The following values of the maximum zone-centre phonon frequency without LO shift, minimum optical phonon frequency, volume per atom and density refer to 7 crystals of two elements and were obtained from r2SCAN+rVV10 calculations performed with VASP 6.6.1.

```
crystal   structure  max. phonon at Γ, no LO shift (cm⁻¹)  min. optical phonon at Γ (cm⁻¹)  volume per atom (Å³)  density (g/cm³)
TiS3         P2_1/m                                 570.1                             84.7                18.557             3.22
Sc2Se3         R-3m                                 297.4                             68.2                24.250             4.48
BSb           P-6m2                                 732.7                           -129.7                23.262             4.73
SnO          Pmn2_1                                 519.1                            102.2                18.881             5.92
NiTe2     CdI2 type                                 224.7                             80.6                22.667             7.67
AuI        P4_2/ncm                                 199.5                             17.7                32.248             8.34
MnPt3    Cu3Au type                                 211.8                            121.8                14.852            17.89
```

A tendency can be seen for the maximum zone-centre phonon frequency without LO shift to be lower in those crystals whose density is higher. The tendency does not hold for BSb and TiS3. With a density of 4.73 g/cm³, BSb exceeds TiS3 (3.22 g/cm³) in this respect, but its maximum zone-centre phonon frequency without LO shift of 732.7 cm⁻¹ is higher than that of TiS3, which is 570.1 cm⁻¹.

Where a phonon frequency in the table is negative, it should be read as imaginary. An imaginary frequency means that the structure, as given, is not stable.